The table lists the maximum atomic spin moment and gap between filled and empty levels of 15 gallium vacancies, calculated with r2SCAN in VASP 6.6.1. The structures were relaxed beforehand with PBE, a different method.

| crystal | crystal structure | defect | max. spin moment of an atom (μB) | gap between filled and empty levels (eV) |
|---|---|---|---|---|
| GaIn2N3 | P3m1 | Ga vacancy (site 1 of 2), cell of 35 atoms | 0.51 | 0.05 |
| MgAlGaO4 | Imma | Ga vacancy, cell of 27 atoms | 0.39 | 0.00 |
| GaIn3N4 | P3m1 | Ga vacancy, cell of 31 atoms | 0.58 | 0.42 |
| Al2GaP3 | Cm | Ga vacancy (site 2 of 2), cell of 23 atoms | 0.27 | 0.48 |
| GaN | wurtzite | Ga vacancy, cell of 35 atoms | 0.50 | 0.26 |
| Al3GaO6 | R3 | Ga vacancy, cell of 39 atoms | 0.50 | 0.07 |
| AlGa3O6 | R3 | Ga vacancy (site 1 of 3), cell of 39 atoms | 0.49 | 0.19 |
| Ga2NiS4 | – | Ga vacancy, sheet, cell of 27 atoms | 1.20 | 0.00 |
| Al2Ga3InN6 | P3m1 | Ga vacancy (site 2 of 3), cell of 35 atoms | 0.52 | 0.03 |
| AlGaIn2O6 | R3 | Ga vacancy, cell of 39 atoms | 0.47 | 0.00 |
| GaAlN2 | Pmc2_1 | Ga vacancy, cell of 31 atoms | 0.48 | 0.49 |
| AlGaS3 | C2/m | Ga vacancy, cell of 29 atoms | 0.35 | 0.35 |
| GaAlP2 | R3m | Ga vacancy, cell of 27 atoms | 0.28 | 0.20 |
| ZnGa2Te4 | I-4 | Ga vacancy (site 2 of 2), cell of 34 atoms | 0.26 | 0.53 |
| Ga2CdTe4 | I-4 | Ga vacancy (site 2 of 2), cell of 34 atoms | 0.13 | 0.00 |

No clear trend connects gap between filled and empty levels with maximum atomic spin moment in this table. The gap between filled and empty levels averages 0.07 eV among the 4 crystals that contain oxygen and 0.26 eV among the rest.